**Computed effective hole mass, effective electron mass, band gap and density of crystals of space group C2/m that contain oxygen**

The table below lists effective hole mass, effective electron mass, band gap and density for 10 crystals of space group C2/m that contain oxygen, all calculated with PBE in VASP 6.6.1. As a rule, PBE underestimates band gaps compared with measurement. The volumes here come from PBE, which usually makes them slightly larger than measured and the densities slightly too low. These calculations say nothing about whether every crystal here can actually be made. Some are known only on paper.

| crystal | hole mass (mₑ) | electron mass (mₑ) | band gap (eV) | density (g/cm³) |
|---|---|---|---|---|
| Ga2In2SiO8 | 3.876 | 0.25 | 1.6 | 5.373 |
| SnPbO3 | 1.169 | 0.36 | 1.3 | 8.236 |
| MgCdSe2O8 | 1.868 | 0.41 | 2.2 | 4.194 |
| Hf3SnO8 | 1.917 | 0.48 | 2.6 | 8.528 |
| NaSc2AgO4 | 1.768 | 0.48 | 2.2 | 4.700 |
| LaLuCu2O4 | 2.304 | 0.72 | 2.5 | 6.376 |
| Ta2O5 | 1.299 | 0.75 | 3.2 | 5.663 |
| GaBiO3 | 0.739 | 1.00 | 1.7 | 7.838 |
| ZrO2 | 4.027 | 2.33 | 4.4 | 4.517 |
| Na2HfCoO4 | 3.486 | 4.32 | 0.4 | 6.158 |

Of all entries, Na2HfCoO4 has the largest effective electron mass, at 4.32 mₑ, and Ga2In2SiO8 the smallest, at 0.25 mₑ. Sorting the table by band gap does not bring the effective electron mass into any clear order.